This record gives calculated maximum atomic spin moment and substitution energy for 11 copper-doped crystals. The calculations were run in VASP 6.6.1 with r2SCAN.

| crystal | crystal structure | defect | max. spin moment of an atom (μB) | substitution energy (eV) |
|---|---|---|---|---|
| NiF2 | rutile | Cu-doped, cell of 24 atoms | 1.74 | 1.44 |
| Mg3ZnO4 | P2/m | Cu-doped, cell of 32 atoms | 0.64 | 2.01 |
| ZnGeN2 | Pna2_1 | Cu-doped, cell of 32 atoms | 0.55 | 2.28 |
| Zn3CdO4 | Pm | Cu-doped, cell of 32 atoms | 0.66 | 2.48 |
| CaH2 | Pnma | Cu-doped, cell of 24 atoms | 0.33 | 3.39 |
| MgS | P6_3mc | Cu-doped, cell of 32 atoms | 0.45 | 3.67 |
| MgZnO2 | Pm | Cu-doped, cell of 24 atoms | 0.67 | 5.05 |
| MgO | rock salt | Cu-doped, cell of 32 atoms | 0.64 | 5.23 |
| SiC | P3m1 | Cu-doped, cell of 70 atoms | 0.66 | 5.26 |
| MgSnO3 | R-3 | Cu-doped, cell of 40 atoms | 0.67 | 5.50 |
| BN | wurtzite | Cu-doped, cell of 48 atoms | 0.75 | 8.21 |

The substitution energy ranged from 1.44 eV for Cu-doped NiF2 to 8.21 eV for Cu-doped BN. Sorting the entries by maximum atomic spin moment did not bring any order into the substitution energy. The maximum atomic spin moment of Cu-doped Zn3CdO4 (0.66 μB) was close to that of Cu-doped MgSnO3 (0.67 μB), while the substitution energy differed markedly, at 2.48 eV and 5.50 eV.